The table lists maximum zone-centre phonon frequency without LO shift and density for 16 crystals of space group Pmma. All values were calculated with SevenNet-0 in SevenNet 0.13.0.

```
crystal	max. phonon at Γ, no LO shift (cm⁻¹)	density (g/cm³)
SnSiO4	1098	2.57
Si5Ge	400	2.83
LuScAl2O6	764	6.16
LaZrNO2	847	6.19
InCu3O2	648	6.27
ZnCdSnO4	632	6.38
ZrTaSi4	420	6.67
LuYAl2O6	743	6.68
TaNbSi4	348	7.10
VNiMo2Si2	457	7.31
HfTaSi4	390	8.29
LaHfNO2	822	8.48
CoNiSn2	214	8.50
CuAuSn2	164	9.57
CuAu3Sn4	148	10.28
Ni2PtRu3	239	12.75
```

The highest maximum zone-centre phonon frequency without LO shift is found for SnSiO4, with 1098 cm⁻¹. The lowest is found for CuAu3Sn4, with 148 cm⁻¹. Where the density is higher, the maximum zone-centre phonon frequency without LO shift is mostly lower. LaHfNO2 and Si5Ge go against this tendency. LaHfNO2 has the higher density of the two (8.48 g/cm³ against 2.83 g/cm³). Yet its maximum zone-centre phonon frequency without LO shift is higher: 822 cm⁻¹ against 400 cm⁻¹. The calculations say nothing about whether each crystal can be made. Some of them exist only on paper.